Table of distance to the site's neighbours and density of states near the Fermi level for point defects in crystals that contain indium

The following table holds results for 15 point defects in crystals that contain indium, namely their distance to the site's neighbours and density of states near the Fermi level. These were computed with PBE in VASP.

```
crystal     crystal structure                                                             defect  mean distance to neighbours (Å)  DOS within 0.4 eV of the Fermi level (states/eV per atom)
InBP2                     R3m                                                           14.3% Zn                             2.32                                                        0.1
In2AsN                    R3m  O-doped, −2% biaxial strain in the (0001) plane, cell of 28 atoms                             2.34                                                        0.2
In2SbP                    R3m                                         Si-doped, cell of 28 atoms                             2.46                                                        0.1
Ga2InSbP2                P3m1                                         Mg-doped, cell of 24 atoms                             2.65                                                        0.1
LaInPtSi2                Pmm2                                                           12.5% Ge                             2.69                                                        0.4
GaInSbAs                 P3m1                 11.1% Sn, +0.5% biaxial strain in the (0001) plane                             2.74                                                        0.2
Ga2InSb2As               P3m1                                         Sn-doped, cell of 24 atoms                             2.75                                                        0.1
In2AsP                   R-3m                                         Si-doped, cell of 28 atoms                             2.83                                                        0.5
Sr2InPd2                 C2/c                                                           8.33% Ag                             2.86                                                        0.5
Zn5In                     R32                                         Ga-doped, cell of 24 atoms                             2.87                                                        0.3
LuInCu2               Heusler                                                           6.25% Ag                             2.91                                                        0.4
InAlSb2                  Pmm2                                         Hf-doped, cell of 32 atoms                             3.12                                                        0.5
GaInBi2                  R-3m                                         Cd-doped, cell of 28 atoms                             3.13                                                        0.6
AlInTe2S                    –                                                     7.14% I, sheet                             3.16                                                        0.3
InBi                   P4/nmm                  12.5% Sn, +0.5% biaxial strain in the (001) plane                             3.23                                                        0.4
```

In this table, a higher density of states near the Fermi level mostly goes along with a larger distance to the site's neighbours. One exception is Si-doped In2AsP compared with AlInTe2S with 7.14% I: its density of states near the Fermi level is higher, 0.5 states/eV per atom against 0.3 states/eV per atom, but its distance to the site's neighbours of 2.83 Å is smaller than the 3.16 Å of AlInTe2S with 7.14% I.

The distance to the site's neighbours ranges from 2.32 Å for InBP2 with 14.3% Zn to 3.23 Å for InBi with 12.5% Sn. Taken together, the 4 crystals in the table that contain phosphorus have a mean distance to the site's neighbours of 2.56 Å. For the other crystals, the mean is 2.89 Å.